**Results for density, volume per atom and band gap of crystals that contain lithium**

For 12 crystals that contain lithium, the density, volume per atom and band gap were calculated with r2SCAN+D4 in the unnamed plane-wave code, and the results are collected in the following table.

| crystal | density (g/cm³) | volume per atom (Å³) | band gap (eV) |
|---|---|---|---|
| LiF (rock salt) | 2.7 | 7.883 | 10.4 |
| Li2O (antifluorite) | 2.1 | 7.904 | 5.8 |
| LiH (rock salt) | 0.8 | 7.920 | 3.6 |
| Li3Al2GaO6 (C2/m) | 4.1 | 8.186 | 6.2 |
| NaLi3F4 (Pm-3m) | 2.7 | 9.231 | 9.0 |
| Li4HN (I4_1/a) | 1.3 | 9.458 | 2.5 |
| Na3LiF4 (Pm-3m) | 2.8 | 11.243 | 7.7 |
| Li4AsH (I4_1/a) | 1.9 | 15.024 | 1.4 |
| Li2S (antifluorite) | 1.7 | 15.197 | 3.9 |
| LiH3CS3 (Pna2_1) | 1.3 | 18.431 | 2.7 |
| Li2MgSiS4 (Pmn2_1) | 2.0 | 19.881 | 3.8 |
| RbLiBrF (R3m) | 3.6 | 22.255 | 4.9 |

Crystals with a larger band gap tend to have a higher density as well. An exception is provided by LiF and Li3Al2GaO6. The band gap is larger for LiF, at 10.4 eV compared with 6.2 eV, yet the density of LiF is lower, at 2.7 g/cm³ compared with 4.1 g/cm³. A similar exception is presented by LiH relative to Li4AsH. The band gap of LiH is larger (3.6 eV against 1.4 eV), while its density is lower, with 0.8 g/cm³ compared with 1.9 g/cm³. Among the crystals listed, LiF has the largest band gap, at 10.4 eV, whereas the smallest band gap, 1.4 eV, belongs to Li4AsH. A mean band gap of 8.0 eV is obtained for the 4 crystals that contain fluorine, as compared with 3.7 eV for the others.